## Table of defect formation energy and maximum shift of a host atom for point defects in crystals that contain phosphorus

The table below lists the defect formation energy and maximum shift of a host atom I have calculated so far for 12 point defects in crystals that contain phosphorus, using r2SCAN in VASP.

```
crystal      crystal structure                                                      defect  defect formation energy (eV)  max. shift of a host atom (Å)
ZrCuSiP                 P4/nmm                          P-on-Si antisite, cell of 32 atoms                         -0.42                           0.03
Nb4AsP3                   Pmm2                  Nb vacancy (site 1 of 4), cell of 31 atoms                          4.79                           0.06
Al3SbAsP                  P3m1                          As-on-P antisite, cell of 24 atoms                          0.09                           0.06
SrCuP                 P6_3/mmc                                Cu vacancy, cell of 23 atoms                          0.63                           0.09
Al4SbP3                     Cm            P-on-Al antisite (site 4 of 4), cell of 32 atoms                          3.40                           0.15
Al3As2P                   Imm2         Al vacancy (next to 3 As and 1 P), cell of 29 atoms                          4.81                           0.17
AlGaAsP                   Pmm2                         Ga-on-As antisite, cell of 32 atoms                          3.06                           0.19
Mg4PbAs2P2              P4/mmm                           Pb interstitial, cell of 37 atoms                          2.45                           0.27
Ga3In2Sb2P3                R3m  P-on-Sb antisite (next to 3 Ga and 1 In), cell of 30 atoms                         -0.50                           0.27
In2PN                      R3m            P-on-In antisite (next to 1 N), cell of 28 atoms                          0.01                           0.41
InBP2                      R3m                            H interstitial, cell of 29 atoms                         -0.08                           0.76
TaNbP2                      Cm                           Ta interstitial, cell of 25 atoms                          6.67                           1.52
```

Knowing the maximum shift of a host atom of a crystal here tells me little about its defect formation energy. Each defect here is neutral, and its energy assumes that atoms are exchanged with the pure elements.